Calculated mean nearest-neighbour distance, band gap and density of crystals that contain selenium

Using GPAW at the PBE+D3 level, the mean nearest-neighbour distance, band gap and density were obtained for 15 crystals that contain selenium. They are listed below.

```
crystal           mean nearest-neighbour distance (Å)  band gap (eV)  density (g/cm³)
Ga2SeS (P-3m1)                                 2.4234            1.1             4.39
Ga2SeS (P3m1)                                  2.4228            1.1             4.41
Zn2TeSe (P-4m2)                                2.5160            1.0             5.52
SnSeS (C2/m)                                   2.6334            0.9             5.10
SnSeS (P3m1)                                   2.6476            0.9             5.12
Cd2SeS (P-4m2)                                 2.5652            0.8             5.24
Zn3CdTe2SeS (Cm)                               2.4769            0.8             5.42
SnSeS (P2/m)                                   2.6423            0.8             5.09
ZnCdSe2 (P3m1)                                 2.5010            0.7             5.48
Cd4Se3S (P-43m)                                2.5808            0.7             5.43
Pb2TeSe (P-4m2)                                3.0109            0.4             5.89
Bi2Se3 (R-3m)                                  2.9132            0.2             7.52
CdSe (NiAs type)                               2.8479            0.0             6.88
Hg2TeSe (P-4m2)                                2.7275            0.0             7.84
InCuSe2 (I-42d)                                2.4659            0.0             5.72
```

At 7.84 g/cm³, the density of Hg2TeSe is the highest in the table. That of Ga2SeS (P-3m1), 4.39 g/cm³, is the lowest. Crystals with a higher density mostly have a smaller band gap. Zn2TeSe and Cd2SeS go against this: Zn2TeSe has the higher density (5.52 g/cm³ against 5.24 g/cm³), yet its band gap is larger (1.0 eV against 0.8 eV). Crystals that contain sulfur (8 of them) have an average density of 5.03 g/cm³, and the others one of 6.41 g/cm³.